## Calculated formation energy and density for crystals that contain zirconium

The table lists the formation energy and density of 11 crystals that contain zirconium, calculated with PBE in VASP.

| crystal | structure | formation energy (eV/atom) | density (g/cm³) |
|---|---|---|---|
| Zr2Hf4C3N3 | Pm | -1.425 | 10.965 |
| ZrHfCN | R3m | -1.420 | 9.923 |
| Zr3Hf3SiN7 | I4mm | -1.419 | 9.539 |
| ZrTaB2 | R-3m | -0.554 | 9.155 |
| Zr3Hf3N8 | Imm2 | -1.596 | 8.082 |
| Zr2Mo | Fmmm | 0.071 | 7.570 |
| Ba3Zr2HfO9 | Cmmm | -3.323 | 6.732 |
| ZrHfSi2O8 | P422 | -3.029 | 6.371 |
| Zr4H7O | P-43m | -0.886 | 5.574 |
| ZrHf2SnS8 | C2/m | -1.216 | 4.765 |
| Zr3Si3N8 | Imm2 | -0.996 | 4.674 |

- Zr2Hf4C3N3 has the highest density (10.965 g/cm³), while Zr3Si3N8 has the lowest density (4.674 g/cm³).
- No clear link between the density and the formation energy appears in these data.
- Averaged over the 5 crystals that contain nitrogen, the density is 8.637 g/cm³. The remaining crystals average 6.694 g/cm³.

These results say nothing about whether every crystal listed can be made, and some of them exist only on paper.